We calculated the change in volume per atom, distance to the site's neighbours and substitution energy of 16 point defects in crystals that contain scandium with MACE-MPA-0 in MACE. The table collects the results.

| crystal | crystal structure | defect | change in volume (%) | mean distance to neighbours (Å) | substitution energy (eV) |
|---|---|---|---|---|---|
| Sc3TiN4 | Pm-3m | In-doped, cell of 32 atoms | 1.5 | 2.3523 | 3.81 |
| Sc2GaN3 | Immm | S-doped, cell of 30 atoms | 4.2 | 2.4419 | 0.66 |
| Sc4AlN5 | I4/m | S-doped, cell of 30 atoms | 3.3 | 2.4195 | 0.96 |
| YSc2N3 | Immm | Ca-doped, cell of 30 atoms | 0.2 | 2.4230 | 1.92 |
| ScB2 | P6/mmm | O-doped, cell of 24 atoms | 1.2 | 2.0546 | -0.68 |
| ScGaO3 | R-3 | Zn-doped, cell of 40 atoms | 0.0 | 2.2217 | 6.03 |
| Sc2AlInN4 | C2/m | Sr-doped, cell of 32 atoms | 3.6 | 2.4333 | 3.47 |
| Sc2Al3InN6 | P31m | O-doped, cell of 36 atoms | 0.6 | 2.1214 | -2.00 |
| Sc5PN4 | R-3m | C-doped, cell of 40 atoms | 0.6 | 2.2841 | 2.96 |
| Sc | hcp | Li-doped, cell of 36 atoms | -0.3 | 3.2553 | 0.75 |
| ScAlInN3 | P3m1 | Zr-doped, cell of 24 atoms | -0.8 | 2.2800 | -3.87 |
| Sc2InN3 | Immm | S-doped, +2.4% biaxial strain in the (001) plane, cell of 30 atoms | 2.1 | 2.4908 | 0.74 |
| ScGaCu2O4 | P-3m1 | Cd-doped, cell of 32 atoms | 3.5 | 2.2912 | 2.25 |
| ScAl2InO6 | R3 | Ge-doped, cell of 40 atoms | 0.5 | 1.9490 | 4.15 |
| ScPtSb | half-Heusler | Fe-doped, cell of 24 atoms | -1.5 | 2.6398 | 2.54 |
| ScInN2 | Cm | C-doped, cell of 36 atoms | 0.7 | 2.1645 | 2.18 |

Of all entries, Li-doped Sc has the largest distance to the site's neighbours and Ge-doped ScAl2InO6 the smallest distance to the site's neighbours, with 3.2553 Å and 1.9490 Å. For these crystals, distance to the site's neighbours and change in volume per atom are not clearly related. For the 3 crystals that contain oxygen, the mean distance to the site's neighbours is 2.1540 Å, compared with 2.4123 Å for the rest. With almost equal distance to the site's neighbours (2.2841 Å vs. 2.2912 Å), C-doped Sc5PN4 and Cd-doped ScGaCu2O4 still differ clearly in change in volume per atom (0.6 % vs. 3.5 %).

Energies are reported for neutral defects, taking the pure elements as the source and sink of atoms.